For 8 crystals that contain oxygen, I calculated the band gap on the k-point mesh, formation energy and maximum atomic spin moment with PBE+U in VASP. The results are in the table below. Gaps under 0.1 eV are given as zero. The mean atomic mass follows from the formula alone and was not calculated.

| crystal | mean atomic mass (u) | gap on the k-point mesh (eV) | formation energy (eV/atom) | max. spin moment of an atom (μB) |
|---|---|---|---|---|
| LaMgCrO4 (P4/nmm) | 39.9 | 3.0 | −3.12 | 2.9 |
| LiV2O2F3 (Cc) | 24.7 | 1.6 | −2.90 | 1.9 |
| Ta2Mn2Cr2O9 (C2/c) | 48.0 | 1.8 | −2.62 | 4.6 |
| Rb2V2FeO7 (P-42_1m) | 36.7 | 2.3 | −2.31 | 3.7 |
| Cr2CdO4 (spinel) | 40.1 | 2.6 | −2.14 | 3.0 |
| Rb2Mn2FeO4 (C2/c) | 44.5 | 1.3 | −1.68 | 4.5 |
| CrFe3Ag3O8 (C2/m) | 44.7 | 0.0 | −1.35 | 4.2 |
| Co2Os2O7 (Fd-3m) | 55.5 | 0.0 | −1.26 | 2.7 |

There is a general tendency for the formation energy to be lower where the band gap on the k-point mesh is larger. An exception can be seen in Cr2CdO4, whose band gap on the k-point mesh (2.6 eV) is larger than that of LiV2O2F3 (1.6 eV), while its formation energy (−2.14 eV/atom) is higher than that of LiV2O2F3 (−2.90 eV/atom).